Density, formation energy and volume per atom in a set of crystals of space group Imm2

Listed below are 9 crystals of space group Imm2 together with their density, formation energy and volume per atom, as obtained from calculations with PBEsol in the unnamed code. The mean atomic mass is obtained from the formula of each compound and is therefore not an outcome of the calculations.

<table>
<tr><th>crystal</th><th>density (g/cm³)</th><th>formation energy (eV/atom)</th><th>mean atomic mass (u)</th><th>volume per atom (Å³)</th></tr>
<tr><td>Nb3CrN4</td><td>8.0</td><td>-1.09</td><td>48</td><td>10.0</td></tr>
<tr><td>ZnCdHgSe3</td><td>6.5</td><td>-0.47</td><td>103</td><td>26.3</td></tr>
<tr><td>Li3CoNi5Ge3</td><td>7.5</td><td>-0.37</td><td>49</td><td>10.9</td></tr>
<tr><td>TiAu3Pt5</td><td>19.1</td><td>-0.32</td><td>179</td><td>15.6</td></tr>
<tr><td>AuSi2P3</td><td>5.1</td><td>-0.17</td><td>58</td><td>18.9</td></tr>
<tr><td>TaSi4C5</td><td>5.3</td><td>-0.05</td><td>35</td><td>11.0</td></tr>
<tr><td>Si2Ge3Pb</td><td>5.5</td><td>0.14</td><td>80</td><td>24.1</td></tr>
<tr><td>Nb2Si3C5</td><td>4.7</td><td>0.16</td><td>33</td><td>11.8</td></tr>
<tr><td>NaLi2C3</td><td>1.4</td><td>0.17</td><td>12</td><td>14.3</td></tr>
</table>

Ordering the crystals by density shows that the formation energy mostly runs the other way. Those with a higher density usually have a lower formation energy. Against this tendency, TiAu3Pt5 has a higher density than ZnCdHgSe3 (19.1 g/cm³ and 6.5 g/cm³) but a higher formation energy (-0.32 eV/atom and -0.47 eV/atom). The crystals NaLi2C3 and Nb3CrN4 mark the two ends of the range in formation energy, with 0.17 eV/atom and -1.09 eV/atom, respectively.